Volume per atom and band gap of crystals of three elements

For 11 crystals of three elements, the volume per atom and band gap were calculated with r2SCAN+rVV10. The calculations were run in VASP 6.6.1, and the results are collected in the table.

| crystal | structure | volume per atom (Å³) | band gap (eV) |
|---|---|---|---|
| GaInN2 | P3m1 | 13.41 | 0.6 |
| VRuSi | half-Heusler | 15.25 | 0.0 |
| LaAlO3 | R-3c | 10.80 | 4.4 |
| B4P3N | Imm2 | 14.59 | 0.5 |
| ScBN2 | R3m | 9.99 | 2.9 |
| Sb4Se3S3 | P2/m | 25.79 | 0.3 |
| Mo2Se3S | P3m1 | 20.00 | 0.9 |
| MoSnSe4 | P3m1 | 23.63 | 0.0 |
| YAlO3 | R-3c | 10.02 | 5.6 |
| ReWTe4 | P-6m2 | 26.19 | 0.0 |
| VWSi2 | Pmm2 | 13.81 | 0.0 |

In general, the band gap is smaller where the volume per atom is larger. This does not hold for every pair. Mo2Se3S has a larger volume per atom than VWSi2 (20.00 Å³ against 13.81 Å³), but a larger band gap (0.9 eV against 0.0 eV). Although the volume per atom is nearly the same for ScBN2 (9.99 Å³) and YAlO3 (10.02 Å³), their band gap is not: 2.9 eV for ScBN2, 5.6 eV for YAlO3.